Formation energy and density of states near the Fermi level calculated for crystals that contain palladium

Calculations with PBE+D3(BJ), run in GPAW, gave the formation energy and density of states near the Fermi level of 11 crystals that contain palladium, which are listed in the table. The mean atomic mass in the table was not a result of the calculations but followed from the formula of each crystal.

```
crystal             mean atomic mass (u)  formation energy (eV/atom)  DOS within 0.2 eV of the Fermi level (states/eV per atom)
Nb2PdS3O3 (Cm)                      48.5                      -1.385                                                      0.131
Nb2PdS6 (C2/m)                      53.8                      -0.949                                                      0.159
ZrPdWS6 (Cm)                        63.8                      -0.882                                                      0.184
Ta2PdSe2S4 (Cm)                     83.8                      -0.861                                                      0.151
TiPdMoSe6 (Cm)                      80.5                      -0.598                                                      0.252
TiPd2Te4Se2 (P3m1)                 103.2                      -0.423                                                      0.520
PdS2 (CdI2 type)                    56.8                      -0.313                                                      0.328
PdPt3Te4 (Cm)                      150.3                      -0.305                                                      0.512
VPd2Te4Se2 (P3m1)                  103.6                      -0.287                                                      0.589
PdPb2 (I4/mmm)                     173.6                      -0.152                                                      0.596
PdP2 (I4/mmm)                       56.1                       0.145                                                      0.521
```

A higher formation energy tended to go with a higher density of states near the Fermi level in this set. Ta2PdSe2S4 did not follow this tendency. Its formation energy was higher than that of Nb2PdS6 (-0.861 eV/atom against -0.949 eV/atom), yet its density of states near the Fermi level was lower, at 0.151 states/eV per atom against 0.159 states/eV per atom.